**Films with (010) faces: ionisation energy, electron affinity and minimum direct gap**

The table lists ionisation energy, electron affinity and minimum direct gap for 7 films with (010) faces, all calculated with PBEsol in VASP.

| crystal | crystal structure | film | ionisation energy (eV) | electron affinity (eV) | minimum direct gap (eV) |
|---|---|---|---|---|---|
| ZrO2(010) | P2_1/c | 5.2 Å | 3.828 | 1.581 | 2.25 |
| La2S2O(010) | Pnma | 8.1 Å | 4.355 | 2.164 | 2.23 |
| Ba2LaNbO6(010) | C2/m | 9.1 Å | 5.036 | 2.918 | 2.12 |
| ScAl3N4(010) | Cm | 4.8 Å | 4.854 | 2.896 | 2.01 |
| SnSiO4(010) | – | 9 Å, O at the surface | 7.824 | 5.839 | 1.98 |
| SiGe(010) | Imm2 | 3.9 Å, H-capped | 4.933 | 3.018 | 1.92 |
| Ge3Sn(010) | P2_1/m | 6.2 Å, H-capped | 4.962 | 3.290 | 1.80 |

Crystals with a larger minimum direct gap tend to have a smaller electron affinity, though not in every case. Compared with ScAl3N4(010), Ba2LaNbO6(010) has a larger minimum direct gap, 2.12 eV against 2.01 eV, and nevertheless a larger electron affinity, 2.918 eV against 2.896 eV. Of all entries, ZrO2(010) comes out with the largest minimum direct gap (2.25 eV) and Ge3Sn(010) with the smallest minimum direct gap (1.80 eV). Those that contain oxygen, 4 in number, average a minimum direct gap of 2.15 eV. For the other crystals the mean is 1.91 eV.